Log entry: net spin moments per atom of crystals that contain iron

This entry collects net spin moments per atom of 10 crystals that contain iron. We calculated everything with PW91, using GPAW. All geometries had been relaxed with PBEsol before this step. Mean atomic mass comes straight from the formula, not from the calculations.

```
crystal             mean atomic mass (u)  net moment per atom (μB)
FeAg3 (Cu3Au type)                  94.9                     0.734
FeAg (P4/mmm)                       81.9                     1.409
Fe3Ni2 (C2/m)                       57.0                     1.718
LaFe2BiO6 (R3)                      55.6                     0.600
Sr3FeN3 (P6_3/m)                    51.5                     0.298
FeCoB (Fmmm)                        41.9                     0.902
ZnFeO2 (P4/mmm)                     38.3                     1.003
SrCaNbFeO6 (F-43m)                  37.2                     0.100
FeCoB2 (Amm2)                       34.1                     0.167
FeHO2 (C2/c)                        22.2                     0.000
```

- Of all crystals in the table, Fe3Ni2 has the largest net spin moment per atom (1.718 μB) and FeHO2 the smallest net spin moment per atom (0.000 μB).
- Roughly speaking, mean atomic mass follows net spin moment per atom: a larger net spin moment per atom mostly goes with a higher mean atomic mass.
- Compare ZnFeO2 with LaFe2BiO6: net spin moment per atom is 1.003 μB and 0.600 μB, mean atomic mass is 38.3 u and 55.6 u. So ZnFeO2 has the larger net spin moment per atom but the lower mean atomic mass.